The following table gathers 7 crystals of space group I4/mmm that contain oxygen, together with their band gaps as calculated at the r2SCAN level in GPAW. Before these calculations, all structures were relaxed with a different method, PBEsol. Only the mean atomic mass stands apart here, as it is obtained from the formula and not from the calculations.

| crystal | mean atomic mass (u) | band gap (eV) |
|---|---|---|
| Ba2PbO4 | 77.98 | 1.8 |
| Ta2O5 | 63.13 | 2.1 |
| BaO2 | 56.44 | 2.6 |
| Y2AgO4 | 49.95 | 0.0 |
| Ca4As2O | 46.59 | 1.6 |
| MgZn2CdO4 | 41.43 | 0.6 |
| Al2SeO2 | 32.99 | 0.0 |

If you plot the band gap against the mean atomic mass, most points follow a rising trend, so a higher mean atomic mass usually means a larger band gap. Contrary to this tendency, Ba2PbO4 has a higher mean atomic mass than BaO2 (77.98 u against 56.44 u), while its band gap is smaller (1.8 eV against 2.6 eV).